Films with (010) faces that contain oxygen: mean nearest-neighbour distance and surface energy

Here we give calculated mean nearest-neighbour distance and surface energy for 7 films with (010) faces that contain oxygen. All values come from SevenNet-l3i5 runs in SevenNet.

| crystal | crystal structure | film | mean nearest-neighbour distance (Å) | surface energy (J/m²) |
|---|---|---|---|---|
| TaVO5(010) | P2_1/m | 5.6 Å | 1.79 | 0.505 |
| Ta2O5(010) | Pmmn | 6.5 Å | 1.94 | 0.711 |
| NbVO5(010) | Cm | 9.3 Å | 1.77 | 0.546 |
| ZrO2(010) | P2_1/c | 5.2 Å | 2.00 | 1.973 |
| TiNbO4(010) | Cmmm | 10.2 Å | 1.95 | 0.571 |
| HfO2(010) | P2_1/c | 7.8 Å | 2.01 | 2.196 |
| ZrHfO4(010) | Pc | 15.1 Å | 2.08 | 1.620 |

On the whole, entries whose mean nearest-neighbour distance is larger also show a higher surface energy. Compare TaVO5(010) and NbVO5(010): TaVO5(010) has the larger mean nearest-neighbour distance, 1.79 Å against 1.77 Å, yet its surface energy of 0.505 J/m² is lower than the 0.546 J/m² found for NbVO5(010). The highest surface energy in the table belongs to HfO2(010) (2.196 J/m²), the lowest to TaVO5(010) (0.505 J/m²).